### Results for films with (110) faces: net spin moment per atom and work function

In this round I calculated net spin moment per atom and work function for 10 films with (110) faces using VASP 6.6.1 with PBEsol, and I list the values here.

```
crystal         crystal structure                     film  net moment per atom (μB)  work function (eV)
Co5Mo4Si6(110)                  –   9 Å, Mo at the surface                       0.0               5.122
GdC2(110)                  I4/mmm                    5.2 Å                       2.3               2.643
MnNi(110)               CsCl type                   12.2 Å                       2.2               4.694
LiNi2Ag(110)                    –   8 Å, Li at the surface                       0.2               3.422
Fe5Co3Ru2(110)                  –  10 Å, Ru at the surface                       2.0               5.136
NiCu(110)                    C2/m                    4.7 Å                       0.2               4.451
Ti3Sn(110)                  Fm-3m                    6.9 Å                       0.4               4.177
MnFeNiPt(110)                P4mm                    9.5 Å                       1.9               4.735
NiPd(110)                  P4/mmm                    5.6 Å                       0.6               5.054
Co2AgIr(110)                 Pmmm                    8.5 Å                       1.0               5.104
```

In this table, the work function and the net spin moment per atom show no clear connection.